# Formation energy and lattice parameter a of crystals of the CsCl type

For 10 crystals of the CsCl type, the formation energy and lattice parameter a were calculated with HSE06 in the unnamed code, and the results are collected below.

| crystal | formation energy (eV/atom) | a (Å) |
|---|---|---|
| FeSn | 0.9341 | 3.08 |
| VCu | 0.3524 | 2.94 |
| AlFe | 0.2832 | 2.84 |
| CuPd | -0.2154 | 3.00 |
| VCo | -0.2968 | 2.91 |
| CoSi | -0.3341 | 2.76 |
| VRu | -0.3362 | 2.97 |
| PbSe | -0.3415 | 3.75 |
| FeCo | -0.4497 | 2.87 |
| VPt | -0.5810 | 3.13 |

The lattice parameter a does not follow the formation energy in any clear way here. Although the formation energy of VRu (-0.3362 eV/atom) is close to that of PbSe (-0.3415 eV/atom), their lattice parameters a differ clearly: 2.97 Å against 3.75 Å.